Calculations with MEAM in LAMMPS gave the outward shift of the neighbours and maximum shift of a host atom of 9 aluminium vacancies. The table below shows the results.

```
crystal    crystal structure                                                defect  mean outward shift of neighbours (Å)  max. shift of a host atom (Å)
Ti4Al11Ni               P4mm            Al vacancy (site 7 of 7), cell of 31 atoms                                  0.00                          0.074
AlN              zinc blende                          Al vacancy, cell of 53 atoms                                  0.27                          0.269
AlFe               CsCl type                          Al vacancy, cell of 31 atoms                                 -0.01                          0.052
Al3Pt2                 P-3m1            Al vacancy (6-fold site), cell of 44 atoms                                 -0.10                          0.115
TiAl3                   C2/m          Al vacancy (next to 12 Al), cell of 23 atoms                                 -0.01                          0.046
MgAl2            cubic Laves                          Al vacancy, cell of 47 atoms                                 -0.06                          0.068
Al2Pt           antifluorite                          Al vacancy, cell of 47 atoms                                 -0.21                          0.210
Al5Ni2                  C2/m  Al vacancy (next to 8 Al and 5 Ni), cell of 27 atoms                                 -0.03                          0.406
Al                       hcp                          Al vacancy, cell of 47 atoms                                 -0.02                          0.034
```

The outward shift of the neighbours of the Al vacancy in AlN is 0.27 Å. This is the largest value in the table. The outward shift of the neighbours of the Al vacancy in Al2Pt is the smallest, at -0.21 Å. In this table, the maximum shift of a host atom and the outward shift of the neighbours show no clear relation.